Computed maximum zone-centre phonon frequency without LO shift, density and mean nearest-neighbour distance for a set of crystals that contain bismuth

This section collects the maximum zone-centre phonon frequency without LO shift, density and mean nearest-neighbour distance of 7 crystals that contain bismuth. Every value was obtained from SevenNet-0 calculations carried out in SevenNet.

```
crystal    structure  max. phonon at Γ, no LO shift (cm⁻¹)  density (g/cm³)  mean nearest-neighbour distance (Å)
GeBi2Te3S       Imm2                                 193.3            6.547                                 2.84
YbMg2Bi2       P-3m1                                 183.6            6.903                                 3.02
La2TiBiO6     P4/mmm                                 700.2            6.944                                 2.17
NbBiO4        Cmc2_1                                 823.2            6.958                                 2.04
GaBiN2          P3m1                                 551.4            8.060                                 2.08
Lu2AlBiO6       I4/m                                 782.3            8.792                                 2.01
GaInBi2       P4/mmm                                  80.3            8.802                                 3.27
```

On the whole, the maximum zone-centre phonon frequency without LO shift runs against the mean nearest-neighbour distance, with crystals of larger mean nearest-neighbour distance mostly showing a lower maximum zone-centre phonon frequency without LO shift. The trend does not hold for every pair. For La2TiBiO6 the mean nearest-neighbour distance is 2.17 Å, larger than the 2.08 Å of GaBiN2, but the maximum zone-centre phonon frequency without LO shift of La2TiBiO6 is 700.2 cm⁻¹, which is higher than the 551.4 cm⁻¹ found for GaBiN2. The maximum zone-centre phonon frequency without LO shift ranges from 80.3 cm⁻¹ for GaInBi2 to 823.2 cm⁻¹ for NbBiO4. Taking the 3 crystals that contain oxygen as one group, their mean maximum zone-centre phonon frequency without LO shift comes to 768.6 cm⁻¹, against 252.2 cm⁻¹ for all other crystals in the table.

Whether all of these crystals can be made is not something calculations of this kind can show, and some exist only on paper.